The table below gives the degree of spin polarisation near the Fermi level, lattice parameter a and density of 7 crystals with the cubic perovskite structure. All values were calculated with r2SCAN in VASP 6.6.1.

| crystal | degree of spin polarisation (%) | a (Å) | density (g/cm³) |
|---|---|---|---|
| KFeF3 | 100.00 | 4.09 | 3.69 |
| CsTiF3 | 100.00 | 4.31 | 4.92 |
| CsMoF3 | 100.00 | 4.50 | 5.20 |
| PrGaO3 | 100.00 | 3.85 | 7.53 |
| SrVO3 | 92.92 | 3.85 | 5.44 |
| LaCoO3 | 80.90 | 3.81 | 7.36 |
| NiHgF3 | 45.10 | 4.02 | 8.09 |

Of the crystals in the table, NiHgF3 has the highest density (8.09 g/cm³) and KFeF3 the lowest (3.69 g/cm³). Crystals with a higher density mostly have a lower degree of spin polarisation near the Fermi level. The tendency does not hold for PrGaO3 and SrVO3. With 7.53 g/cm³ against 5.44 g/cm³, PrGaO3 has the higher density, but with 100.00 % against 92.92 %, its degree of spin polarisation near the Fermi level is higher.